# Fermi velocity and mean nearest-neighbour distance of crystals of space group F-43m

This table holds Fermi velocity and mean nearest-neighbour distance for 10 crystals of space group F-43m. The calculations used r2SCAN as implemented in GPAW 26.7.0. Unlike the other columns, the mean atomic mass follows directly from the formula.

| crystal | mean atomic mass (u) | mean Fermi velocity (×10⁵ m/s) | mean nearest-neighbour distance (Å) |
|---|---|---|---|
| LuYAuOs | 163 | 7.0 | 2.985 |
| InAuPdSn | 134 | 7.6 | 2.965 |
| LuYZnOs | 130 | 5.7 | 2.960 |
| ZnCd2Ge | 91 | 10.5 | 2.951 |
| Li2InCd | 60 | 11.3 | 2.907 |
| Zn2AuGe | 100 | 10.0 | 2.793 |
| LiZnPtSn | 97 | 10.3 | 2.742 |
| Li2GaAu | 70 | 10.9 | 2.681 |
| AlCuAgPd | 76 | 11.3 | 2.653 |
| Li2GaIr | 69 | 8.7 | 2.579 |

A higher mean atomic mass tends to go with a lower Fermi velocity. The trend fails for ZnCd2Ge and Li2GaIr. ZnCd2Ge has the higher mean atomic mass of the two, 91 u against 69 u. Still, its Fermi velocity is higher, at 10.5 ×10⁵ m/s against 8.7 ×10⁵ m/s.